Here are 13 point defects in crystals that contain palladium with their distance to the site's neighbours and density of states near the Fermi level. Every value comes from a PBEsol calculation run in VASP.

| crystal | crystal structure | defect | mean distance to neighbours (Å) | DOS within 0.4 eV of the Fermi level (states/eV per atom) |
|---|---|---|---|---|
| Ta2PdSe2S4 | – | 25% As, sheet | 2.94 | 0.2 |
| HgPd | P4/mmm | 10% Au | 2.92 | 0.3 |
| PdIr2W | P-6m2 | 11.1% Au, +0.75% biaxial strain in the (0001) plane | 2.81 | 0.7 |
| Pd4SiGe3 | P2_1/m | 12.5% Au | 2.78 | 0.3 |
| PdTe2 | CdI2 type | Br-doped, cell of 27 atoms | 2.72 | 0.5 |
| Pd | fcc | 12.5% Cu | 2.72 | 1.3 |
| PdRuSi4 | R-3m | 6.25% As | 2.71 | 0.3 |
| PdIrSi2 | Pmn2_1 | 25% Zn | 2.64 | 0.3 |
| Ba2Pd4BiAs3 | I4mm | 12.5% Cu | 2.55 | 0.4 |
| NiPdGe | P4/nmm | 25% Co | 2.42 | 0.3 |
| CoNi2PdSi4 | Pm | 12.5% Pt | 2.42 | 0.3 |
| Pd3B | Pnma | 12.5% C | 2.13 | 0.4 |
| CoPdO2 | R-3m | 14.3% Cu | 1.92 | 0.3 |

Of all the crystals here, Ta2PdSe2S4 with 25% As has the largest distance to the site's neighbours (2.94 Å) and CoPdO2 with 14.3% Cu the smallest (1.92 Å). Whatever the density of states near the Fermi level, the distance to the site's neighbours seems to go its own way in this table.